**Calculated mean nearest-neighbour distance and band gap, crystals of space group Pm that contain nitrogen**

For 9 crystals of space group Pm that contain nitrogen, the mean nearest-neighbour distance and band gap were calculated with r2SCAN using the unnamed plane-wave code. The results are tabulated below. Mean atomic masses were taken from the formulas, not from the calculations.

| crystal | mean atomic mass (u) | mean nearest-neighbour distance (Å) | band gap (eV) |
|---|---|---|---|
| HfSi4GeN8 | 34 | 1.757 | 3.31 |
| Si3Ge2SnN8 | 33 | 1.777 | 3.03 |
| ZrSi4GeN8 | 28 | 1.759 | 3.00 |
| TiSi4GeN8 | 25 | 1.749 | 2.40 |
| Al5In3N8 | 37 | 1.935 | 2.06 |
| TaNb7C2N2 | 74 | 2.174 | 0.00 |
| Ta5Nb3C2N2 | 103 | 2.173 | 0.00 |
| TaNb3P3N | 71 | 2.415 | 0.00 |
| Zr3Hf3C2N2 | 86 | 2.268 | 0.00 |

A larger mean nearest-neighbour distance tended to go with a smaller band gap in this table. One case ran the other way: Si3Ge2SnN8, with the larger mean nearest-neighbour distance (1.777 Å against 1.749 Å for TiSi4GeN8), had a band gap of 3.03 eV, larger than the 2.40 eV of TiSi4GeN8. Averaged over the 4 crystals that contain germanium, the band gap was 2.94 eV, against 0.41 eV for the rest. With one element replaced by the next one down its group, the band gap went up each time (TiSi4GeN8 2.40 eV, ZrSi4GeN8 3.00 eV, HfSi4GeN8 3.31 eV).